## Substitution energy and distance to the site's neighbours of bismuth-doped crystals that contain germanium

Here we look at 18 bismuth-doped crystals that contain germanium. For each of them the table gives the substitution energy and distance to the site's neighbours, calculated with PET-OMat-S in UPET.

```json
[
  {"crystal": "ZrHfGe2O8", "crystal structure": "I-4", "defect": "Bi-doped, cell of 24 atoms", "substitution energy (eV)": 3.4, "mean distance to neighbours (Å)": 2.1409},
  {"crystal": "Si5Ge7", "crystal structure": "P3m1", "defect": "Bi-doped, cell of 36 atoms", "substitution energy (eV)": 1.2, "mean distance to neighbours (Å)": 2.7309},
  {"crystal": "Si3Ge5", "crystal structure": "P3m1", "defect": "Bi-doped, cell of 72 atoms", "substitution energy (eV)": 1.2, "mean distance to neighbours (Å)": 2.6934},
  {"crystal": "Sc2Ge2O7", "crystal structure": "C2/m", "defect": "Bi-doped, cell of 33 atoms", "substitution energy (eV)": 3.9, "mean distance to neighbours (Å)": 2.1239},
  {"crystal": "SiGeSn", "crystal structure": "P3m1", "defect": "Bi-doped, cell of 24 atoms", "substitution energy (eV)": 0.6, "mean distance to neighbours (Å)": 2.8405},
  {"crystal": "Si2Ge5Sn", "crystal structure": "P3m1", "defect": "Bi-doped, cell of 32 atoms", "substitution energy (eV)": 0.8, "mean distance to neighbours (Å)": 2.7090},
  {"crystal": "GeSn2C", "crystal structure": "P3m1", "defect": "Bi-doped, cell of 36 atoms", "substitution energy (eV)": 1.0, "mean distance to neighbours (Å)": 2.8617},
  {"crystal": "Si2GeC", "crystal structure": "P3m1", "defect": "Bi-doped, cell of 36 atoms", "substitution energy (eV)": 2.5, "mean distance to neighbours (Å)": 2.5900},
  {"crystal": "Si2Ge2SnC", "crystal structure": "P3m1", "defect": "Bi-doped, cell of 24 atoms", "substitution energy (eV)": 1.3, "mean distance to neighbours (Å)": 2.4830},
  {"crystal": "Cd2GeSnO6", "crystal structure": "R3", "defect": "Bi-doped, cell of 40 atoms", "substitution energy (eV)": 2.5, "mean distance to neighbours (Å)": 2.2094},
  {"crystal": "SiGeSn2", "crystal structure": "R3m", "defect": "Bi-doped, cell of 28 atoms", "substitution energy (eV)": 0.8, "mean distance to neighbours (Å)": 2.7824},
  {"crystal": "SrLi2HfGe2", "crystal structure": "P-62m", "defect": "Bi-doped, cell of 36 atoms", "substitution energy (eV)": 0.2, "mean distance to neighbours (Å)": 2.7679},
  {"crystal": "SiGe", "crystal structure": "R3m", "defect": "Bi-doped, cell of 30 atoms", "substitution energy (eV)": 1.5, "mean distance to neighbours (Å)": 2.6816},
  {"crystal": "SiGeSnN4", "crystal structure": "Pm", "defect": "Bi-doped, cell of 28 atoms", "substitution energy (eV)": 4.0, "mean distance to neighbours (Å)": 2.1804},
  {"crystal": "TaGe2", "crystal structure": "P6_222", "defect": "Bi-doped, cell of 27 atoms", "substitution energy (eV)": 2.1, "mean distance to neighbours (Å)": 2.9292},
  {"crystal": "NbGeSb", "crystal structure": "P4/nmm", "defect": "Bi-doped, cell of 24 atoms", "substitution energy (eV)": 0.8, "mean distance to neighbours (Å)": 3.1138},
  {"crystal": "ZrTiGe2O8", "crystal structure": "Immm", "defect": "Bi-doped, cell of 36 atoms", "substitution energy (eV)": 2.6, "mean distance to neighbours (Å)": 2.2066},
  {"crystal": "SiGe5N8", "crystal structure": "I-4", "defect": "Bi-doped, cell of 28 atoms", "substitution energy (eV)": 4.4, "mean distance to neighbours (Å)": 2.1663}
]
```

Of all the crystals listed, Bi-doped SiGe5N8 has the highest substitution energy, at 4.4 eV. The lowest substitution energy belongs to Bi-doped SrLi2HfGe2, at 0.2 eV. If we compare the distance to the site's neighbours with the substitution energy, we see a general tendency for a larger distance to the site's neighbours to come with a lower substitution energy. We should not read too much into this tendency. For Bi-doped TaGe2 the distance to the site's neighbours is 2.9292 Å and for Bi-doped Si2Ge5Sn it is 2.7090 Å, so Bi-doped TaGe2 has the larger distance to the site's neighbours. Its substitution energy, however, is higher, at 2.1 eV against 0.8 eV. The mean substitution energy is 3.1 eV for the 4 crystals that contain oxygen, and 1.6 eV for those that do not. The defects are neutral, and their energies refer to atoms exchanged with the pure elements.